Calculated minimum optical phonon frequency, maximum zone-centre phonon frequency without LO shift and volume per atom for crystals that contain barium

I ran MACE-MPA-0 calculations in MACE 0.3.16 for 14 crystals that contain barium, and the table collects the resulting minimum optical phonon frequency, maximum zone-centre phonon frequency without LO shift and volume per atom. The average atomic mass is just a consequence of the composition, so it is not an output of the calculations.

```
crystal       structure  mean atomic mass (u)  min. optical phonon at Γ (cm⁻¹)  max. phonon at Γ, no LO shift (cm⁻¹)  volume per atom (Å³)
Ba4SrZr5O15        Cmmm                 53.32                           -71.07                                   753                15.293
BaHfGa2O6        P4/mmm                 55.13                          -206.64                                   774                11.728
Ba3MgSn4O12        Pmm2                 55.16                           -76.36                                   702                14.398
Ba3CdSn4O12        Pmm2                 59.56                          -100.67                                   685                14.239
BaSrSn2S6         P-6m2                 65.47                           -94.42                                   328                26.138
BaS2               Immm                 67.15                            87.60                                   451                31.866
Ba2ZrSnS6        P4/mmm                 67.70                           -61.60                                   338                25.849
BaSnS3         P6_3/mmc                 70.44                           -52.44                                   321                26.611
BaHf2PbO6            Pm                 79.75                           -33.18                                   744                14.768
Ba8P4H2O         I4/mmm                 82.70                          -132.05                                   999                30.241
Ba2SiGe            Amm2                 93.84                            65.56                                   223                32.590
Ba2Sn2Te3Se3      P-6m2                113.18                           -46.20                                   173                33.454
BaSrTe2            R-3m                120.04                            76.59                                   125                40.973
BaMnPbBi           Imm2                152.11                            11.82                                   139                33.487
```

BaS2 has the highest minimum optical phonon frequency, at 87.60 cm⁻¹, while BaHfGa2O6 has the lowest, at -206.64 cm⁻¹. The minimum optical phonon frequency and the volume per atom broadly move together here. A higher minimum optical phonon frequency usually means a larger volume per atom, though not in every case. An example that does not fit is BaHf2PbO6 against Ba8P4H2O: -33.18 cm⁻¹ against -132.05 cm⁻¹ in minimum optical phonon frequency, but 14.768 Å³ against 30.241 Å³ in volume per atom, so the volume per atom of BaHf2PbO6 is smaller. If you see a negative number among the phonon frequencies, read it as an imaginary frequency. That tells you the structure is not stable as it stands.